### Results for crystals of space group Cm: volume per atom and density

This table holds the calculated volume per atom and density of 7 crystals of space group Cm. The calculations were done in GPAW 26.7.0 at the PBE+D3(BJ) level. Keep in mind that the mean atomic mass comes from the chemical formula, not from the calculations.

| crystal | volume per atom (Å³) | mean atomic mass (u) | density (g/cm³) |
|---|---|---|---|
| TiMoS4 | 17.3 | 45 | 4.350 |
| Nb2WMoS8 | 17.7 | 60 | 5.649 |
| Nb2PdSe3S3 | 19.8 | 69 | 5.828 |
| Ga4Te3S3 | 22.8 | 76 | 5.525 |
| Hf3Se2S4 | 22.5 | 91 | 6.742 |
| Bi4AsTe2Se2Br | 30.4 | 140 | 7.677 |
| Bi3SbTe6 | 32.9 | 151 | 7.637 |

Crystals with a higher mean atomic mass mostly have a larger volume per atom as well. An exception: Hf3Se2S4 has a mean atomic mass of 91 u and Ga4Te3S3 one of 76 u, so the mean atomic mass of Hf3Se2S4 is higher. Even so, the volume per atom of Hf3Se2S4 (22.5 Å³) is smaller than that of Ga4Te3S3 (22.8 Å³). Averaged over the 3 crystals that contain tellurium, the volume per atom is 28.7 Å³. For the remaining crystals the mean is 19.3 Å³.